### Computed elastic constant C13, bulk modulus and minimum optical phonon frequency for a set of crystals of space group P4/mmm

For each of 8 crystals of space group P4/mmm, we calculated the elastic constant C13, bulk modulus and minimum optical phonon frequency with PET-OMat-S, using UPET 0.3.1, and the results are collected in the table below.

```
crystal    C13 (GPa)  bulk modulus (GPa)  min. optical phonon at Γ (cm⁻¹)
WMoN2            256                 368                             -400
GaFe2Co3         148                 174                              135
MnNi6Pt          147                 183                              117
MnFe2Co3         109                 137                              104
Al5Fe3            99                 149                              132
Mn3Fe3Ni4         90                 108                               70
Sr2ZrCrO6         77                 153                             -150
CaCdSn2           26                  41                               48
```

The bulk modulus is highest for WMoN2 (368 GPa) and lowest for CaCdSn2 (41 GPa). Crystals with a higher elastic constant C13 tend to have a higher bulk modulus as well, although the trend is not strict. One exception is worth pointing out: MnFe2Co3 has a higher elastic constant C13 than Sr2ZrCrO6 (109 GPa against 77 GPa), but its bulk modulus is lower, 137 GPa compared with 153 GPa. The phonon frequencies in the table include negative values. By convention these represent imaginary frequencies, which indicate that this form of the structure is not stable.